# Films with (110) faces: minimum direct gap, electron affinity and ionisation energy

Below are 13 films with (110) faces with their minimum direct gap, electron affinity and ionisation energy, all computed at the MS2 level using GPAW. The structures had been relaxed beforehand with PBE.

| crystal | crystal structure | film | minimum direct gap (eV) | electron affinity (eV) | ionisation energy (eV) |
|---|---|---|---|---|---|
| KCl(110) | CsCl type | 16.3 Å | 4.83 | 0.9 | 5.77 |
| Cs2GeF6(110) | Fm-3m | 6.5 Å | 6.52 | 1.6 | 8.16 |
| LiZnN(110) | half-Heusler | 10.4 Å | 0.53 | 3.2 | 3.76 |
| LiGaS2(110) | I-42d | 10.0 Å | 3.17 | 3.4 | 6.56 |
| ZnS(110) | zinc blende | 9.6 Å | 2.67 | 3.6 | 6.26 |
| Ga2SbP(110) | Pmn2_1 | 10.7 Å | 1.14 | 4.0 | 5.03 |
| GaAs(110) | zinc blende | 12.2 Å | 1.15 | 4.0 | 5.13 |
| AlCuTe2(110) | I-42d | 10.8 Å | 1.41 | 4.1 | 5.17 |
| PbTe(110) | rock salt | 11.6 Å | 0.52 | 4.3 | 4.73 |
| AlAs(110) | zinc blende | 18.2 Å | 1.76 | 4.3 | 5.62 |
| GaP(110) | zinc blende | 9.7 Å | 1.84 | 4.3 | 5.60 |
| ZrSnSe4(110) | Imma | 5.4 Å | 1.12 | 4.8 | 5.88 |
| AlP(110) | zinc blende | 5.8 Å | 0.75 | 5.1 | 5.79 |

Of all entries, Cs2GeF6(110) has the largest minimum direct gap, at 6.52 eV, and PbTe(110) the smallest, at 0.52 eV. Crystals with a higher ionisation energy tend to have a larger minimum direct gap as well. ZrSnSe4(110) runs against this trend: its ionisation energy is higher than that of GaP(110) (5.88 eV against 5.60 eV), yet its minimum direct gap, at 1.12 eV, is smaller than the 1.84 eV of GaP(110). AlP(110) is another exception: its ionisation energy of 5.79 eV is higher than the 5.17 eV of AlCuTe2(110), yet its minimum direct gap of 0.75 eV is smaller than the 1.41 eV of AlCuTe2(110). With almost equal ionisation energies, 5.77 eV for KCl(110) and 5.79 eV for AlP(110), the two still differ clearly in minimum direct gap: 4.83 eV against 0.75 eV.